The table lists the electron affinity, ionisation energy and band gap of 6 films with (110) faces, calculated with BLYP in VASP. Before these calculations, all structures had been relaxed with PBE.

| crystal | crystal structure | film | electron affinity (eV) | ionisation energy (eV) | band gap (eV) |
|---|---|---|---|---|---|
| In2Ge2O7(110) | C2/m | 15.9 Å | 5.80 | 7.3 | 1.46 |
| HfPtSe2S2(110) | Imm2 | 5.3 Å | 5.05 | 5.3 | 0.26 |
| InSb(110) | zinc blende | 7.0 Å | 3.98 | 4.4 | 0.37 |
| AlAs(110) | zinc blende | 8.1 Å | 3.83 | 5.2 | 1.33 |
| YScN2(110) | P4/mmm | 16.5 Å | 2.85 | 3.0 | 0.16 |
| ScBN2(110) | C2/m | 7.8 Å | 2.26 | 4.1 | 1.88 |

The ionisation energy and the electron affinity tend to rise together: a higher ionisation energy usually goes with a larger electron affinity. The tendency does not hold for AlAs(110) and InSb(110). Although the ionisation energy of AlAs(110), 5.2 eV, is higher than that of InSb(110), 4.4 eV, its electron affinity of 3.83 eV is smaller than the 3.98 eV of InSb(110). The electron affinity is largest for In2Ge2O7(110) (5.80 eV) and smallest for ScBN2(110) (2.26 eV).